# Computed values of mean nearest-neighbour distance and surface energy for films with (111) faces

I used SevenNet with SevenNet-l3i5 to calculate the mean nearest-neighbour distance and surface energy of 12 films with (111) faces. The table collects the results.

```
crystal	crystal structure	film	mean nearest-neighbour distance (Å)	surface energy (J/m²)
NiSi2(111)	fluorite	12.4 Å	2.3294	1.0
Fe3Pd(111)	Cu3Au type	6.4 Å	2.4732	1.7
Co(111)	fcc	6.1 Å	2.4802	2.1
TiPd3(111)	Cu3Au type	4.5 Å	2.5224	1.1
NbCo3(111)	Cu3Au type	12.4 Å	2.5451	1.7
Cu(111)	fcc	4.1 Å	2.5548	1.3
In2Pt(111)	antifluorite	14.9 Å	2.7854	0.6
Rb2TeCl6(111)	Fm-3m	18.3 Å	2.7971	0.0
Ti3Ag(111)	Cu3Au type	7.0 Å	2.8186	1.0
Au3Pt(111)	Cu3Au type	9.3 Å	2.8226	1.0
Mg2Sn(111)	antifluorite	3.9 Å	2.8760	0.4
ThTl3(111)	Cu3Au type	11.0 Å	3.3005	0.4
```

The surface energy of Co(111), 2.1 J/m², is the highest in the table, and that of Rb2TeCl6(111), 0.0 J/m², is the lowest. Where the surface energy is higher, the mean nearest-neighbour distance tends to be smaller. The tendency does not hold for NbCo3(111) and NiSi2(111). The surface energy of NbCo3(111) is higher (1.7 J/m² against 1.0 J/m²), but its mean nearest-neighbour distance (2.5451 Å) is larger than that of NiSi2(111) (2.3294 Å). The tendency likewise fails for Ti3Ag(111) and In2Pt(111). With 1.0 J/m², Ti3Ag(111) has the higher surface energy of the two (In2Pt(111): 0.6 J/m²), and still its mean nearest-neighbour distance of 2.8186 Å is larger than the 2.7854 Å of In2Pt(111).